Below are elastic constant C12, elastic constant C33, mean nearest-neighbour distance and transverse speed of sound of 8 crystals that contain magnesium, calculated with MACE-MPA-0 using MACE 0.3.16.

<table>
<tr><th>crystal</th><th>C12 (GPa)</th><th>C33 (GPa)</th><th>mean nearest-neighbour distance (Å)</th><th>transverse speed of sound (km/s)</th></tr>
<tr><td>MgCl2 (I-42d)</td><td>1.83</td><td>11.9</td><td>2.37</td><td>1.507</td></tr>
<tr><td>MgHg2Te3 (P3m1)</td><td>26.85</td><td>60.2</td><td>2.85</td><td>1.494</td></tr>
<tr><td>MgZn4S5 (I-4m2)</td><td>28.96</td><td>90.6</td><td>2.37</td><td>2.781</td></tr>
<tr><td>MgAlGaSe4 (R3m)</td><td>31.27</td><td>72.2</td><td>2.50</td><td>1.945</td></tr>
<tr><td>MgSnPbS3 (P3m1)</td><td>37.36</td><td>94.8</td><td>2.81</td><td>2.170</td></tr>
<tr><td>MgSiAs2 (P3m1)</td><td>37.91</td><td>109.6</td><td>2.41</td><td>1.910</td></tr>
<tr><td>Mg4ZnO5 (I4/m)</td><td>87.31</td><td>258.1</td><td>2.12</td><td>4.963</td></tr>
<tr><td>Mg2ZrSiO6 (R3)</td><td>128.61</td><td>201.0</td><td>1.90</td><td>4.519</td></tr>
</table>

On the whole, mean nearest-neighbour distance runs against transverse speed of sound: where the transverse speed of sound is higher, the mean nearest-neighbour distance tends to be smaller. The trend does not hold for MgSnPbS3 and MgCl2. Although the transverse speed of sound of MgSnPbS3 is higher (2.170 km/s versus 1.507 km/s), its mean nearest-neighbour distance is larger (2.81 Å versus 2.37 Å). Similar transverse speeds of sound (1.507 km/s for MgCl2, 1.494 km/s for MgHg2Te3) do not bring similar mean nearest-neighbour distances here: 2.37 Å against 2.85 Å.